### Current results on entropy at 298 K, isotopically pure lattice thermal conductivity at 300 K and linear thermal expansion coefficient at 300 K for crystals of three elements

The table below lists the entropy at 298 K, isotopically pure lattice thermal conductivity at 300 K and linear thermal expansion coefficient at 300 K I have calculated so far for 12 crystals of three elements, using PET-OMAD-S in UPET 0.3.1.

```
crystal      structure  entropy at 298 K (J/(K·mol of atoms))  lattice thermal conductivity at 300 K, single isotopes (W/(m K))  linear thermal expansion at 300 K (×10⁻⁶/K)
ZnCd3S4          P-43m                                  34.46                                                             12.30                                         4.77
CaZn2As2         P-3m1                                  35.94                                                              4.08                                        15.83
CaCd2As2         P-3m1                                  40.29                                                              2.31                                        15.46
LiNbO3             R3c                                  17.77                                                              4.25                                        11.03
BAsO4              I-4                                  13.55                                                             44.37                                         6.06
TiSi2C3          I-4m2                                  11.57                                                            126.65                                         2.38
Ga3InP4          P-43m                                  28.73                                                             50.57                                         4.91
K4HgP2            R-3m                                  44.12                                                              0.93                                        30.77
YNiSb     half-Heusler                                  34.49                                                              8.48                                        10.64
ScPtSb    half-Heusler                                  35.17                                                             12.54                                         8.56
Cd4Te3S          P-43m                                  45.44                                                              3.30                                         5.38
SrWO4           I4_1/a                                  24.00                                                              2.31                                        11.52
```

The isotopically pure lattice thermal conductivity at 300 K ranges from 0.93 W/(m K) for K4HgP2 to 126.65 W/(m K) for TiSi2C3. Broadly, a crystal with a higher isotopically pure lattice thermal conductivity at 300 K has a smaller linear thermal expansion coefficient at 300 K in these results. The trend fails for YNiSb and Cd4Te3S. YNiSb leads in isotopically pure lattice thermal conductivity at 300 K, 8.48 W/(m K) to 3.30 W/(m K), and yet its linear thermal expansion coefficient at 300 K of 10.64 ×10⁻⁶/K is larger than the 5.38 ×10⁻⁶/K of Cd4Te3S. The same kind of exception appears for CaZn2As2 and SrWO4. With 4.08 W/(m K), the isotopically pure lattice thermal conductivity at 300 K of CaZn2As2 is higher than the 2.31 W/(m K) of SrWO4, yet the linear thermal expansion coefficient at 300 K of CaZn2As2, 15.83 ×10⁻⁶/K, is larger than that of SrWO4, 11.52 ×10⁻⁶/K.